For 9 crystals of two elements I ran LDA calculations in VASP 6.6.1 to get the transverse speed of sound and mean nearest-neighbour distance. The values are in the table. I took the mean atomic mass from the formula, not from the calculations.

```
crystal             mean atomic mass (u)  transverse speed of sound (km/s)  mean nearest-neighbour distance (Å)
AlH3 (R-3c)                          7.5                             5.585                                 1.72
LiMg (CsCl type)                    15.6                             3.714                                 2.91
WO3 (P4/nmm)                        58.0                             3.878                                 1.83
Ge3As4 (P-43m)                      73.9                             2.438                                 2.46
AgBr (zinc blende)                  93.9                             0.799                                 2.61
HfN (NiAs type)                     96.2                             3.654                                 2.27
GeTe (R3m)                         100.1                             2.355                                 2.83
AuPd (P4/mmm)                      151.7                             1.820                                 2.79
YPb3 (Cu3Au type)                  177.6                             1.136                                 3.37
```

The transverse speed of sound of AlH3, 5.585 km/s, is the highest transverse speed of sound here, while that of AgBr, 0.799 km/s, is the lowest transverse speed of sound. I see a tendency for the transverse speed of sound to be lower where the mean atomic mass is higher. I note GeTe as an exception. Against AgBr, it has the higher mean atomic mass (100.1 u against 93.9 u), while its transverse speed of sound is higher (2.355 km/s against 0.799 km/s).